Listed here are 7 crystals of space group P3m1 that contain platinum with their maximum zone-centre phonon frequency without LO shift, mean nearest-neighbour distance, Young's modulus and elastic constant C44. The values were calculated with MACE-MPA-0, using MACE.

```
crystal      max. phonon at Γ, no LO shift (cm⁻¹)  mean nearest-neighbour distance (Å)  Young's modulus (GPa)  C44 (GPa)
PtSi5SnC5                                  784.83                               1.9456                    232      74.74
CoCuPt                                     233.71                               2.5680                    195      58.57
MnNiPt                                     247.61                               2.5458                    169      75.01
MnFePd9Pt                                  211.43                               2.7459                    166      53.35
Al2CoPt                                    349.20                               2.5109                    136      44.05
Ni3PtRu3Ge4                                272.27                               2.4350                    122      38.10
AlIn5Pt3                                   207.39                               2.7279                     67      21.90
```

On the whole, the Young's modulus is higher where the elastic constant C44 is higher. Compared with PtSi5SnC5, MnNiPt has the higher elastic constant C44 (75.01 GPa against 74.74 GPa) and yet the lower Young's modulus (169 GPa against 232 GPa). In this table the highest elastic constant C44 belongs to MnNiPt (75.01 GPa) and the lowest to AlIn5Pt3 (21.90 GPa).

Such calculations leave open whether each of these crystals can be made, and some of them exist only on paper.